### Worked example: maximum gap near the Fermi level and substitution energy of point defects in crystals that contain zinc

We start from a table of 6 point defects in crystals that contain zinc. For each one it gives the maximum gap near the Fermi level and substitution energy, as calculated with r2SCAN in the unnamed code.

| crystal | crystal structure | defect | max. gap near the Fermi level (eV) | substitution energy (eV) |
|---|---|---|---|---|
| MgZn2O3 | P3m1 | Ag-doped, cell of 48 atoms | 1.26 | 4.216 |
| ZnSiP2 | I-42d | Sb-doped, cell of 32 atoms | 1.11 | 2.396 |
| Zn2SiO4 | I-42d | In-doped, cell of 42 atoms | 2.88 | 1.843 |
| Mg2ZnCdO4 | P3m1 | F-doped, cell of 32 atoms | 0.86 | -0.136 |
| Cu2ZnSnSe4 | I-42m | Y-doped, cell of 32 atoms | 0.28 | -2.979 |
| Cu2ZnSnS4 | I-4 | Lu-doped, cell of 32 atoms | 0.64 | -3.190 |

As a rule, the maximum gap near the Fermi level and the substitution energy rise together here, although the rule need not hold for every pair. Not every pair follows this. Although In-doped Zn2SiO4 has a larger maximum gap near the Fermi level than Ag-doped MgZn2O3 (2.88 eV against 1.26 eV), its substitution energy is lower (1.843 eV against 4.216 eV). Looking down the maximum gap near the Fermi level column, the largest value belongs to In-doped Zn2SiO4 (2.88 eV) and the smallest to Y-doped Cu2ZnSnSe4 (0.28 eV). Splitting the table helps: the 3 crystals that contain oxygen average 1.67 eV in maximum gap near the Fermi level, while the others average 0.68 eV. The defects are neutral, and their energies are for atoms exchanged with the pure elements.